For 9 point defects in crystals that contain carbon, outward shift of the neighbours, density of states near the Fermi level, maximum shift of a host atom and defect formation energy were calculated with PBE using VASP and are tabulated below.

\begin{tabular}{lrrrrrr}
\hline
crystal & crystal structure & defect & mean outward shift of neighbours (Å) & DOS within 0.4 eV of the Fermi level (states/eV per atom) & max. shift of a host atom (Å) & defect formation energy (eV) \\
\hline
W2MoC3 & P-6m2 & W-on-Mo antisite, cell of 24 atoms & -0.003 & 0.2 & 0.004 & -0.03 \\
TiNb2CN2 & P-3m1 & Ti vacancy, cell of 23 atoms & 0.085 & 0.3 & 0.095 & 2.75 \\
Si2GeSnC2 & P3m1 & Ge-on-Si antisite (next to 4 C), cell of 24 atoms & 0.098 & 0.1 & 0.109 & 0.60 \\
Hf2TiCN2 & P-3m1 & N vacancy, cell of 23 atoms & 0.073 & 0.3 & 0.109 & 2.85 \\
ZrNbC2 & R-3m & C vacancy, cell of 27 atoms & 0.095 & 0.3 & 0.122 & 0.48 \\
HfMoCN & P3m1 & Mo vacancy, cell of 35 atoms & 0.103 & 0.3 & 0.147 & 3.17 \\
TaNbC2 & P-6m2 & Ta vacancy, cell of 35 atoms & 0.193 & 0.6 & 0.209 & 4.08 \\
Zr2CS & P6\_3/mmc & Zr-on-C antisite, cell of 32 atoms & 0.167 & 0.3 & 0.388 & 9.70 \\
TaC & P6\_3mc & Ta vacancy (site 2 of 2), cell of 31 atoms & 0.224 & 0.4 & 0.653 & 3.91 \\
\hline
\end{tabular}

The maximum shift of a host atom ranges from 0.004 Å for the W-on-Mo antisite in W2MoC3 to 0.653 Å for the Ta vacancy in TaC. A larger outward shift of the neighbours tends to go with a larger maximum shift of a host atom, with some exceptions. The trend does not hold for the Ti vacancy in TiNb2CN2 and the N vacancy in Hf2TiCN2. The Ti vacancy in TiNb2CN2 has the larger outward shift of the neighbours, 0.085 Å against 0.073 Å, but its maximum shift of a host atom is smaller, 0.095 Å against 0.109 Å. Each defect is neutral, and its energy assumes exchange of atoms with the pure elements.